ABINIT calculations at the PW91 level provide the effective electron mass and band gap listed here for 6 crystals that contain silicon. Relaxation of the structures had been done with PBEsol in advance. No calculation is involved in the mean atomic mass, which is taken from the formula.

| crystal | structure | electron mass (mₑ) | mean atomic mass (u) | band gap (eV) |
|---|---|---|---|---|
| Si3Ge3N8 | R3 | 0.363 | 29.59 | 3.10 |
| SiCO4 | F-43m | 0.643 | 17.35 | 5.93 |
| Li2Si2O5 | Ccc2 | 0.557 | 16.67 | 5.30 |
| Si5SnC6 | P3m1 | 0.417 | 27.60 | 0.74 |
| SnSiO4 | F-43m | 0.486 | 35.13 | 2.94 |
| TiSiO4 | F-43m | 3.652 | 23.32 | 4.18 |

- The table shows a tendency for a larger band gap to go along with a lower mean atomic mass.
- One exception is Si3Ge3N8: its band gap is larger than that of Si5SnC6 (3.10 eV against 0.74 eV), yet its mean atomic mass is higher (29.59 u against 27.60 u).
- With 5.93 eV, SiCO4 has the largest band gap listed, while Si5SnC6 has the smallest at 0.74 eV.